Calculated values of the volume per atom, Poisson's ratio and longitudinal speed of sound for 7 crystals that contain silver are summarized below. The calculations used PBEsol as implemented in the unnamed plane-wave code.

```
crystal,volume per atom (Å³),Poisson's ratio,longitudinal speed of sound (km/s)
In5Ag2 (C2/m),22.2,0.46,2.7
InAgTeSe (P1),23.9,0.33,3.6
GaCd2AgSe3S (Cm),25.3,0.36,3.8
CuAg3 (Cu3Au type),15.4,0.35,4.2
Ca3Ag3AsP2 (P-62c),19.6,0.25,5.0
Ti3Co4Ag (R-3m),12.6,0.39,5.7
AgRu3 (Cu3Au type),14.1,0.30,5.9
```

Among these crystals, GaCd2AgSe3S has the largest volume per atom, 25.3 Å³, and Ti3Co4Ag the smallest, 12.6 Å³. In general, the volume per atom is smaller where the longitudinal speed of sound is higher, with some exceptions. An example that departs from the trend is GaCd2AgSe3S. Its longitudinal speed of sound of 3.8 km/s lies above the 2.7 km/s of In5Ag2, yet its volume per atom is larger: 25.3 Å³ against 22.2 Å³.